The table gives distance to the site's neighbours, change in volume per atom and substitution energy for 13 chlorine-doped crystals, calculated with MACE-MPA-0 in MACE 0.3.16.

| crystal | crystal structure | defect | mean distance to neighbours (Å) | change in volume (%) | substitution energy (eV) |
|---|---|---|---|---|---|
| Sr2TaGaO6 | I4/m | Cl-doped, cell of 40 atoms | 2.368 | 2.410 | 3.5 |
| Ta2NbN3 | Amm2 | Cl-doped, cell of 30 atoms | 2.378 | 2.844 | 4.2 |
| W2C | Pbcn | Cl-doped, cell of 24 atoms | 2.379 | 2.678 | 4.6 |
| Ba2ZrSnO6 | Fm-3m | Cl-doped, cell of 40 atoms | 2.407 | 3.068 | 3.1 |
| Sr3Hf2TaO9 | P4/mmm | Cl-doped, cell of 30 atoms | 2.433 | 3.847 | 4.6 |
| Nb2SnC | P6_3/mmc | Cl-doped, cell of 32 atoms | 2.456 | 1.932 | 2.9 |
| SrLi4Se2Br2 | P4/mmm | Cl-doped, cell of 36 atoms | 2.530 | -0.852 | -0.4 |
| ZnS | wurtzite | Cl-doped, cell of 36 atoms | 2.586 | 0.225 | 0.0 |
| Hf2S | P6_3/mmc | Cl-doped, cell of 24 atoms | 2.724 | 0.261 | 1.3 |
| AlAs | zinc blende | Cl-doped, cell of 54 atoms | 2.733 | -0.596 | 0.2 |
| CdGeP2 | I-42d | Cl-doped, cell of 32 atoms | 2.793 | 2.006 | -0.3 |
| HfSO | P2_13 | Cl-doped, cell of 24 atoms | 2.903 | 0.187 | 0.0 |
| Ca4Te3Se | Pm-3m | Cl-doped, cell of 32 atoms | 3.305 | 0.109 | -0.1 |

Crystals with a higher substitution energy mostly have a larger change in volume per atom as well. The tendency fails for Cl-doped AlAs and Cl-doped CdGeP2: substitution energy 0.2 eV against -0.3 eV, change in volume per atom -0.596 % against 2.006 %. The crystal with the higher substitution energy, Cl-doped AlAs, has the smaller change in volume per atom. Averaged over the 3 crystals that contain tantalum, the change in volume per atom is 3.034 %, against 0.902 % for the rest.